# Table of change in volume per atom and distance to the site's neighbours for point defects in crystals that contain copper

This table lists the change in volume per atom and distance to the site's neighbours of 10 point defects in crystals that contain copper. All values were calculated with PBEsol in the unnamed code.

\begin{tabular}{lrrrr}
\hline
crystal & crystal structure & defect & change in volume (\%) & mean distance to neighbours (Å) \\
\hline
CuPN2 & I-42d & 25\% Mo & 6.251 & 1.9324 \\
InCu3O2 & R-3m & 16.7\% Pb & 4.625 & 2.7604 \\
AlCu & C2/m & 20\% Hg & 4.595 & 2.7596 \\
Cu3PSe4 & Pmn2\_1 & Ag-doped, cell of 32 atoms & 1.504 & 2.5806 \\
InCuO2 & P6\_3/mmc & 25\% Sn, −3.6\% biaxial strain in the (0001) plane & 1.182 & 2.2073 \\
Ga3InCu4O8 & P-3m1 & 4.17\% Cl & 0.951 & 2.1307 \\
Cu2ZnSnSe4 & I-42m & Pb-doped, cell of 40 atoms & 0.653 & 2.7098 \\
BaCu3O4 & Cmmm & 16.7\% Li & -1.164 & 1.9752 \\
Ba2CuHgS4 & P4/mmm & Bi-doped, cell of 32 atoms & -2.437 & 2.5813 \\
CuInS2 & I-42d & 25\% Ga & -3.090 & 2.3230 \\
\hline
\end{tabular}

The distance to the site's neighbours and the change in volume per atom do not follow each other in any clear way in this set. The distance to the site's neighbours of Ag-doped Cu3PSe4 is 2.5806 Å, that of Bi-doped Ba2CuHgS4 is 2.5813 Å. These are close. Yet the change in volume per atom is 1.504 % for Ag-doped Cu3PSe4 and -2.437 % for Bi-doped Ba2CuHgS4. The largest distance to the site's neighbours belongs to InCu3O2 with 16.7% Pb (2.7604 Å). The smallest distance to the site's neighbours belongs to CuPN2 with 25% Mo (1.9324 Å).